# Calculated effective electron mass and maximum atomic spin moment of crystals that contain fluorine

The table covers 7 crystals that contain fluorine. Their effective electron mass and maximum atomic spin moment were obtained from calculations with PBE in CP2K 2026.2. Mean atomic masses are taken from the chemical formula, not calculated.

| crystal | structure | mean atomic mass (u) | electron mass (mₑ) | max. spin moment of an atom (μB) |
|---|---|---|---|---|
| MgMn3F8 | Immm | 28.43 | 0.54 | 5.01 |
| MgMn2F6 | P-3m1 | 27.57 | 0.47 | 4.96 |
| MnF2 | rutile | 30.98 | 0.48 | 4.87 |
| LiCr2InF8 | I422 | 31.48 | 0.74 | 4.01 |
| K6CrIrF12 | R-3m | 35.34 | 4.10 | 3.01 |
| K6CrRhF12 | R-3m | 30.87 | 6.74 | 3.01 |
| LiInNi2F8 | I422 | 32.59 | 5.21 | 1.76 |

Crystals with a larger maximum atomic spin moment tend to have a smaller effective electron mass. Compare MgMn3F8 and MgMn2F6: maximum atomic spin moment 5.01 μB and 4.96 μB, effective electron mass 0.54 mₑ and 0.47 mₑ. Despite the larger maximum atomic spin moment, MgMn3F8 has the larger effective electron mass. The mean maximum atomic spin moment is 4.95 μB for the 3 crystals that contain manganese and 2.95 μB for all others. In the table, LiInNi2F8 has the smallest maximum atomic spin moment, 1.76 μB, and MgMn3F8 the largest, 5.01 μB.